The table below lists the surface energy and mean nearest-neighbour distance of 7 films with (110) faces, as calculated with PET-OMat-S in UPET.

```json
[
  {"crystal": "SnSe(110)", "crystal structure": "rock salt", "film": "10.5 Å", "surface energy (J/m²)": 0.36, "mean nearest-neighbour distance (Å)": 2.91},
  {"crystal": "ZnS(110)", "crystal structure": "zinc blende", "film": "11.4 Å", "surface energy (J/m²)": 0.42, "mean nearest-neighbour distance (Å)": 2.31},
  {"crystal": "MgTi(110)", "crystal structure": "CsCl type", "film": "7.1 Å", "surface energy (J/m²)": 1.32, "mean nearest-neighbour distance (Å)": 2.82},
  {"crystal": "CoSi2(110)", "crystal structure": "fluorite", "film": "15.0 Å", "surface energy (J/m²)": 1.63, "mean nearest-neighbour distance (Å)": 2.31},
  {"crystal": "Ni(110)", "crystal structure": "fcc", "film": "18.4 Å", "surface energy (J/m²)": 2.45, "mean nearest-neighbour distance (Å)": 2.44},
  {"crystal": "Nb8In(110)", "crystal structure": "I4/mmm", "film": "13.9 Å", "surface energy (J/m²)": 2.24, "mean nearest-neighbour distance (Å)": 2.83},
  {"crystal": "ScAlN2(110)", "crystal structure": "P4/mmm", "film": "4.3 Å", "surface energy (J/m²)": 1.03, "mean nearest-neighbour distance (Å)": 2.05}
]
```

- The mean nearest-neighbour distances and surface energies in the table show no consistent connection.
- The surface energies range from 0.36 J/m² for SnSe(110) to 2.45 J/m² for Ni(110).
- A comparison of MgTi(110) and Nb8In(110) shows that a similar mean nearest-neighbour distance (2.82 Å, 2.83 Å) does not imply a similar surface energy (1.32 J/m², 2.24 J/m²).